Computed longitudinal speed of sound, transverse speed of sound and formation energy of crystals that contain tin

This memo reports longitudinal speed of sound, transverse speed of sound and formation energy for 14 crystals that contain tin. All values come from PBEsol calculations in VASP.

\begin{tabular}{lrrrr}
\hline
crystal & structure & longitudinal speed of sound (km/s) & transverse speed of sound (km/s) & formation energy (eV/atom) \\
\hline
ZrSnSe2S2 & P-4 & 2.236 & 1.23 & -0.650 \\
Hg2GeSnAs4 & I-4 & 3.655 & 1.93 & 0.021 \\
SnS & Pnma & 3.656 & 2.15 & -0.495 \\
Sn3Te2Se & P-3m1 & 3.733 & 2.17 & -0.339 \\
YPdSn & half-Heusler & 4.208 & 1.98 & -0.892 \\
Sn2SeO3 & R-3m & 4.758 & 2.69 & -1.258 \\
VCo2Sn & Heusler & 5.639 & 2.77 & -0.118 \\
Si3Ge2Sn & Imm2 & 5.696 & 3.35 & 0.084 \\
Mg2SiSnO6 & Cm & 6.127 & 3.30 & -2.395 \\
Ba2ZrSnO6 & Fm-3m & 6.533 & 3.78 & -2.912 \\
Si5Sn & P2\_1/m & 6.805 & 4.00 & 0.074 \\
Mg4ZnSnO6 & P-3m1 & 6.954 & 3.74 & -2.204 \\
SnSiO4 & F-43m & 7.323 & 2.95 & -2.041 \\
Si6SnC5 & P31m & 8.944 & 5.41 & 0.278 \\
\hline
\end{tabular}

- Si6SnC5 tops the table in transverse speed of sound with 5.41 km/s. ZrSnSe2S2 sits at the bottom with 1.23 km/s.
- A higher transverse speed of sound usually goes with a higher longitudinal speed of sound in this set.
- Ba2ZrSnO6 and SnSiO4 go the other way. Ba2ZrSnO6 has the higher transverse speed of sound, 3.78 km/s against 2.95 km/s, and still its longitudinal speed of sound is lower, 6.533 km/s against 7.323 km/s.
- Splitting the table, the 5 crystals that contain silicon give a mean transverse speed of sound of 3.80 km/s, the remaining ones 2.49 km/s.